### Densities of states near the Fermi level across crystals of two elements, as calculated

For 12 crystals of two elements, the densities of states near the Fermi level were calculated with revTPSS in VASP, and the table gathers the results. The structures themselves come from an earlier relaxation with PBE. Mean atomic masses are fixed by the formula alone and are not outputs of the calculations.

| crystal | structure | DOS within 0.2 eV of the Fermi level (states/eV per atom) | mean atomic mass (u) |
|---|---|---|---|
| FeB | Pnma | 0.786 | 33.3 |
| NbO2 | rutile | 0.513 | 41.6 |
| ZrH | P4_2/mmc | 0.522 | 46.1 |
| MnFe2 | CdI2 type | 1.046 | 55.5 |
| FeNi2 | Cmmm | 0.777 | 57.7 |
| TiMo2 | Fmmm | 1.046 | 79.9 |
| FePd | R-3m | 0.928 | 81.1 |
| MnTe | NiAs type | 0.556 | 91.3 |
| NbMo2 | Fmmm | 0.543 | 94.9 |
| ZnTe | NiAs type | 0.268 | 96.5 |
| TaMo2 | Fmmm | 0.528 | 124.3 |
| SnBi | Cmce | 0.551 | 163.8 |

ZrH and TaMo2 have nearly the same density of states near the Fermi level, 0.522 states/eV per atom and 0.528 states/eV per atom, yet their mean atomic masses differ clearly: 46.1 u against 124.3 u. As far as this table goes, density of states near the Fermi level and mean atomic mass appear unrelated.